The table below lists 8 crystals that contain platinum. For each crystal it gives the elastic constant C13, volume per atom and bulk modulus. All values were calculated with PET-MAD-S 1.6 in UPET.

<table>
<tr><th>crystal</th><th>structure</th><th>C13 (GPa)</th><th>volume per atom (Å³)</th><th>bulk modulus (GPa)</th></tr>
<tr><td>CuPt2W</td><td>P4/mmm</td><td>162.83</td><td>14.462</td><td>211.5</td></tr>
<tr><td>Cd3PtTeSe3</td><td>P4/mmm</td><td>41.18</td><td>22.791</td><td>74.1</td></tr>
<tr><td>NbPtRh2</td><td>P4/mmm</td><td>175.84</td><td>14.786</td><td>243.9</td></tr>
<tr><td>TiPtMo2</td><td>P4_2/mmc</td><td>146.69</td><td>15.631</td><td>205.8</td></tr>
<tr><td>ZnAgPt2</td><td>P4/mmm</td><td>151.14</td><td>15.210</td><td>166.9</td></tr>
<tr><td>Ga3Pt2Sn</td><td>R3m</td><td>90.60</td><td>18.702</td><td>101.9</td></tr>
<tr><td>PtBi2</td><td>I4/mmm</td><td>26.09</td><td>25.659</td><td>43.0</td></tr>
<tr><td>Al5PtW2</td><td>P4/mmm</td><td>101.71</td><td>15.116</td><td>171.6</td></tr>
</table>

Now compare the elastic constant C13 with the volume per atom. Crystals with a higher elastic constant C13 mostly have a smaller volume per atom. This is a tendency, not a strict rule. Take NbPtRh2 and CuPt2W as a counterexample. Their elastic constant C13 values are 175.84 GPa and 162.83 GPa. Their volume per atom values are 14.786 Å³ and 14.462 Å³. So NbPtRh2 has the higher elastic constant C13, but its volume per atom is larger.